For 8 zirconium-doped crystals that contain oxygen, we calculated the distance to the site's neighbours and maximum gap near the Fermi level with HSE06, using the unnamed code. The results are given below.

```
crystal   crystal structure                      defect  mean distance to neighbours (Å)  max. gap near the Fermi level (eV)
Ca2VO3                 C2/m  Zr-doped, cell of 48 atoms                            2.286                               1.128
TiZnO3                  R3c  Zr-doped, cell of 40 atoms                            2.018                               4.697
Nb2O5                  C2/c  Zr-doped, cell of 28 atoms                            2.096                               2.276
HfNb3O6                 R-3  Zr-doped, cell of 40 atoms                            2.099                               2.006
CaTa4O11             P6_322  Zr-doped, cell of 32 atoms                            2.080                               2.965
MgTi2O5                Cmcm  Zr-doped, cell of 48 atoms                            2.075                               4.609
TaBiO4                  P-1  Zr-doped, cell of 24 atoms                            2.101                               2.864
In2Si2O7               C2/m  Zr-doped, cell of 44 atoms                            2.106                               4.564
```

A larger distance to the site's neighbours is, in most cases, accompanied by a smaller maximum gap near the Fermi level. The trend does not hold for Zr-doped In2Si2O7 and Zr-doped Nb2O5. Although the distance to the site's neighbours of Zr-doped In2Si2O7 is larger (2.106 Å compared with 2.096 Å), its maximum gap near the Fermi level is larger, at 4.564 eV against 2.276 eV. Zr-doped TiZnO3 has the largest maximum gap near the Fermi level in the table, and Zr-doped Ca2VO3 has the smallest maximum gap near the Fermi level.